## Work function, density of states near the Fermi level and mean nearest-neighbour distance for films with (100) faces that contain oxygen

For each of 15 films with (100) faces that contain oxygen, the file records the work function, density of states near the Fermi level and mean nearest-neighbour distance as calculated with r2SCAN using the unnamed plane-wave code.

| crystal | crystal structure | film | work function (eV) | DOS within 0.2 eV of the Fermi level (states/eV per atom) | mean nearest-neighbour distance (Å) |
|---|---|---|---|---|---|
| Ti3Ir3S2O10(100) | – | 10 Å, S at the surface | 6.433 | 0.5 | 1.9901 |
| TiIrO4(100) | – | 10 Å, O at the surface | 6.002 | 0.5 | 1.9104 |
| SrCu2O3(100) | Pmmn | 9.9 Å | 4.242 | 0.5 | 1.9888 |
| NbWO4(100) | Cmmm | 14.0 Å | 4.880 | 0.5 | 1.9636 |
| Co3Pd2PtO6(100) | – | 13 Å, O at the surface | 5.567 | 0.4 | 1.8636 |
| TiNbO4(100) | Cmmm | 9.9 Å | 4.687 | 0.4 | 1.9189 |
| VO2(100) | Pnma | 13.9 Å | 5.942 | 0.3 | 1.8239 |
| WO2(100) | rutile | 12.5 Å | 5.929 | 0.3 | 1.9284 |
| Ba2PdO3(100) | – | 10 Å, Ba at the surface | 2.360 | 0.3 | 2.2028 |
| Ba6Ca4Pd5O15(100) | – | 10 Å, Ca at the surface | 3.371 | 0.2 | 2.1885 |
| Ba2CuO3(100) | Immm | 9.4 Å | 2.703 | 0.2 | 2.1382 |
| Co3Pd2PtSeO5(100) | – | 13 Å, Se at the surface | 5.130 | 0.2 | 1.9384 |
| ThAgPO(100) | P4/nmm | 5.9 Å | 3.426 | 0.2 | 2.4108 |
| TiWO4(100) | Pmma | 7.9 Å | 4.540 | 0.2 | 1.8647 |
| Sr2CoCu2S2O2(100) | I4/mmm | 7.6 Å | 3.756 | 0.1 | 2.2073 |

On the whole, work function and mean nearest-neighbour distance move in opposite directions: where the work function is larger, the mean nearest-neighbour distance tends to be smaller. The trend does not hold for Ti3Ir3S2O10(100) and TiWO4(100). Although Ti3Ir3S2O10(100) has the larger work function of the two (6.433 eV versus 4.540 eV), its mean nearest-neighbour distance of 1.9901 Å is larger than that of TiWO4(100) (1.8647 Å). Of the crystals in the table, 3 contain barium. Their mean work function is 2.811 eV, whereas the others average 5.045 eV. Across the set, work function ranges from 2.360 eV for Ba2PdO3(100) to 6.433 eV for Ti3Ir3S2O10(100).